The band gap and volume per atom of crystals that contain chlorine

For 12 crystals that contain chlorine, the band gap and volume per atom were calculated with PBE using VASP 6.6.1, and the results are given in the following table.

```
crystal               band gap (eV)  volume per atom (Å³)
CdCl2 (I-42d)                   3.4                  34.4
Rb5ICl4 (P4/mmm)                3.9                  39.8
Ti2Pb2P3Cl3 (P-6m2)             0.0                  21.2
Ca3Cu2Cl2O4 (I4/mmm)            0.0                  15.0
BaTeCNCl (P2_1/m)               2.7                  28.5
Cs4RbBr2Cl3 (P4/mmm)            4.4                  38.3
Na4PNCl2 (P3m1)                 0.0                  21.5
RbMgCl3 (P6_3/mmc)              4.9                  28.0
CuCl2 (P2_1/c)                  0.0                  21.1
MgCdPCl (Pmm2)                  1.5                  27.2
Sr2IBrCl2 (R3m)                 4.2                  35.6
Cs2SnICl5 (I4mm)                1.7                  37.2
```

The largest volume per atom in the table was that of Rb5ICl4 (39.8 Å³), and the smallest was that of Ca3Cu2Cl2O4 (15.0 Å³). The band gap and the volume per atom generally rose together: a larger band gap mostly went with a larger volume per atom. Compared with Cs2SnICl5, RbMgCl3 had a larger band gap, 4.9 eV against 1.7 eV, and yet a smaller volume per atom, 28.0 Å³ against 37.2 Å³, contrary to the tendency. A mean volume per atom of 37.5 Å³ was found for the 3 crystals that contain iodine, against 26.1 Å³ for the rest.